## Platinum-doped crystals: density of states near the Fermi level and substitution energy

The table lists density of states near the Fermi level and substitution energy for 10 platinum-doped crystals. All values were calculated with r2SCAN in VASP.

| crystal | crystal structure | defect | DOS within 0.4 eV of the Fermi level (states/eV per atom) | substitution energy (eV) |
|---|---|---|---|---|
| Cr3Ir | Pm-3n | Pt-doped, cell of 32 atoms | 1.322 | 0.290 |
| V3Co | Pm-3n | Pt-doped, cell of 32 atoms | 1.001 | -1.217 |
| Ni4W | I4/m | Pt-doped, cell of 30 atoms | 0.954 | -0.298 |
| Nb3Au2 | I4/mmm | Pt-doped, cell of 25 atoms | 0.649 | -0.716 |
| LuOs3B2 | P6/mmm | Pt-doped, cell of 36 atoms | 0.520 | -0.790 |
| MoN | P6_3/mmc | Pt-doped, cell of 32 atoms | 0.399 | 4.441 |
| LiBeCuIr | F-43m | Pt-doped, cell of 32 atoms | 0.280 | -0.959 |
| CuAu | P4/mmm | Pt-doped, cell of 32 atoms | 0.261 | -0.340 |
| Pd2Si | P-62m | Pt-doped, cell of 27 atoms | 0.214 | -0.191 |
| Rh3Si2 | P-3m1 | Pt-doped, cell of 30 atoms | 0.212 | 0.217 |

The substitution energy ranges from -1.217 eV for Pt-doped V3Co to 4.441 eV for Pt-doped MoN. No clear link between density of states near the Fermi level and substitution energy appears here. The energies are for neutral defects, with atoms exchanged with the pure elements.